**Volume per atom and density across elemental crystals**

For 10 elemental crystals, the table gives volume per atom and density. Everything in it was computed with HSE06 in VASP.

```
crystal,volume per atom (Å³),density (g/cm³)
Cs (fcc),123.1,1.79
Rb (fcc),92.0,1.54
Sn (diamond),35.6,5.53
Sb (P2_1/m),29.6,6.83
Sn (fcc),27.3,7.22
Zr (hcp),23.4,6.48
Nb (fcc),18.6,8.27
Ag (fcc),18.0,9.94
Os (hcp),13.9,22.76
Cu (fcc),12.0,8.79
```

Going up in density, the volume per atom mostly goes down: a higher density tends to come with a smaller volume per atom. A case that breaks the pattern is Cs. Its density is higher than that of Rb (1.79 g/cm³ vs. 1.54 g/cm³), and still its volume per atom is larger, 123.1 Å³ against 92.0 Å³ for Rb. Why is Cs denser when its volume per atom is larger? Its atoms are heavier on average, 133 u versus 85 u for Rb, and with density being mean atomic mass divided by volume per atom, that's the whole story. The density ranges from 1.54 g/cm³ for Rb up to 22.76 g/cm³ for Os.